The table below lists the surface energy and mean nearest-neighbour distance of 7 films that contain oxygen, all calculated with rigid-ion Morse in LAMMPS.

| crystal | crystal structure | film | surface energy (J/m²) | mean nearest-neighbour distance (Å) |
|---|---|---|---|---|
| Cu2O(111) | Pn-3m | 4.8 Å | 0.716 | 1.85 |
| Sc2O3(0001) | R-3c | 9.6 Å | 3.052 | 2.00 |
| Si3GeO8(010) | Cmmm | 9.1 Å | 1.953 | 1.75 |
| Al4GeO8(001) | C2/m | 22.7 Å | 2.417 | 1.75 |
| ZnGeO3(11-20) | R3c | 5.1 Å | 1.731 | 1.82 |
| MgO(110) | rock salt | 13.4 Å | 2.017 | 2.08 |
| TiGeO4(100) | Cmmm | 9.7 Å | 1.905 | 1.85 |

For this set of crystals, the surface energy neither rises nor falls in any recognisable way with the mean nearest-neighbour distance.